# Notes on minimum direct gap and mean nearest-neighbour distance in films with (110) faces that contain oxygen

Table of minimum direct gap and mean nearest-neighbour distance, calculated with LDA in SIESTA, covering 7 films with (110) faces that contain oxygen.

<table>
<tr><th>crystal</th><th>crystal structure</th><th>film</th><th>minimum direct gap (eV)</th><th>mean nearest-neighbour distance (Å)</th></tr>
<tr><td>MgO(110)</td><td>–</td><td>7 Å, Mg at the surface</td><td>1.97</td><td>2.03</td></tr>
<tr><td>Zr2Sn3O10(110)</td><td>–</td><td>7 Å, Zr at the surface</td><td>1.83</td><td>1.99</td></tr>
<tr><td>Hf2Sn3O10(110)</td><td>–</td><td>7 Å, Hf at the surface</td><td>1.62</td><td>1.98</td></tr>
<tr><td>MgZnO2(110)</td><td>P4/mmm</td><td>4.2 Å</td><td>2.96</td><td>2.09</td></tr>
<tr><td>SnO2(110)</td><td>–</td><td>7 Å, Sn at the surface</td><td>1.50</td><td>2.02</td></tr>
<tr><td>HfSiO4(110)</td><td>I4_1/amd</td><td>9.3 Å</td><td>4.50</td><td>1.71</td></tr>
<tr><td>Mg3Zn2O5(110)</td><td>–</td><td>7 Å, Zn at the surface</td><td>1.11</td><td>2.04</td></tr>
</table>

HfSiO4(110) has the largest minimum direct gap, at 4.50 eV. Mg3Zn2O5(110) has the smallest, at 1.11 eV. Plotted against the minimum direct gap, the mean nearest-neighbour distance would show no clear pattern for these entries. Taking only the 3 crystals that contain tin gives a mean minimum direct gap of 1.65 eV. All other entries give 2.63 eV.